**Calculated density of states near the Fermi level and work function of films with (010) faces**

Calculations with PBE, run in VASP, provide the density of states near the Fermi level and work function of the 12 films with (010) faces below. A separate method, PBEsol, supplies the relaxed crystal structures used here.

| crystal | crystal structure | film | DOS within 0.2 eV of the Fermi level (states/eV per atom) | work function (eV) |
|---|---|---|---|---|
| FeCoNi(010) | Imm2 | 3.5 Å | 1.52 | 4.6 |
| ZrTiSi2(010) | Pmn2_1 | 6.7 Å | 0.56 | 2.7 |
| TiTaAl4(010) | Amm2 | 7.8 Å | 0.50 | 4.3 |
| IrWO4(010) | Cmmm | 13.4 Å | 0.35 | 4.8 |
| TiSiGe(010) | C2/c | 8.4 Å | 0.58 | 4.4 |
| NbWO4(010) | Cmmm | 14.1 Å | 0.46 | 4.9 |
| LiNb2O5(010) | Pmmn | 18.2 Å | 0.16 | 3.3 |
| Ta2AsP(010) | Imm2 | 8.5 Å | 0.66 | 4.7 |
| Ta2W3(010) | Fmmm | 9.1 Å | 0.71 | 4.8 |
| TaNb(010) | Cmmm | 11.6 Å | 1.37 | 4.6 |
| Ga(010) | Cmce | 15.3 Å | 0.47 | 4.6 |
| ScGe(010) | Cmcm | 10.0 Å | 0.55 | 2.8 |

NbWO4(010) shows the largest work function in the table, at 4.9 eV, while ZrTiSi2(010) shows the smallest work function, at 2.7 eV. The density of states near the Fermi level and the work function show no clear relation in this table. Averaged over the 3 crystals that contain tungsten, the work function is 4.8 eV. The remaining crystals average 4.0 eV.